### Table of minimum direct gap, elastic constant C44, Young's modulus and longitudinal speed of sound for crystals of space group I-4m2 that contain sulfur

The minimum direct gap, elastic constant C44, Young's modulus and longitudinal speed of sound in the following table are calculated values. They were obtained with PBEsol in the unnamed code for 12 crystals of space group I-4m2 that contain sulfur.

| crystal | minimum direct gap (eV) | C44 (GPa) | Young's modulus (GPa) | longitudinal speed of sound (km/s) |
|---|---|---|---|---|
| Ga2CuPS2 | 0.41 | 54 | 107 | 5.696 |
| ZrHfS4 | 0.63 | 21 | 85 | 4.609 |
| Cd5S4O | 0.65 | 23 | 46 | 4.159 |
| Al2CuAsS2 | 0.87 | 46 | 94 | 6.017 |
| Zn3Cd2SeS4 | 1.21 | 30 | 65 | 4.596 |
| Zn5Se2S3 | 1.62 | 44 | 84 | 4.950 |
| ZrHfSi2S8 | 1.75 | 48 | 113 | 6.193 |
| Mg2Cd3S5 | 1.77 | 26 | 48 | 4.674 |
| Mg2Zn2CdS5 | 2.04 | 32 | 62 | 5.263 |
| Mg5Te4S | 2.14 | 17 | 33 | 3.936 |
| MgZn4S5 | 2.25 | 39 | 79 | 5.516 |
| Zn3Be2SeS4 | 2.71 | 56 | 109 | 5.922 |

Of all crystals in the table, Zn3Be2SeS4 has the highest elastic constant C44 (56 GPa), and Mg5Te4S has the lowest elastic constant C44 (17 GPa). As a tendency, a crystal with a higher longitudinal speed of sound also has a higher elastic constant C44. Al2CuAsS2 and Ga2CuPS2 go against this tendency. The longitudinal speed of sound is 6.017 km/s for Al2CuAsS2 and 5.696 km/s for Ga2CuPS2, so it is higher for Al2CuAsS2, but the elastic constant C44 of Al2CuAsS2 is lower: 46 GPa compared with 54 GPa. If you split the table into the 4 crystals that contain cadmium and the rest, the mean elastic constant C44 is 28 GPa for the first group and 41 GPa for the second.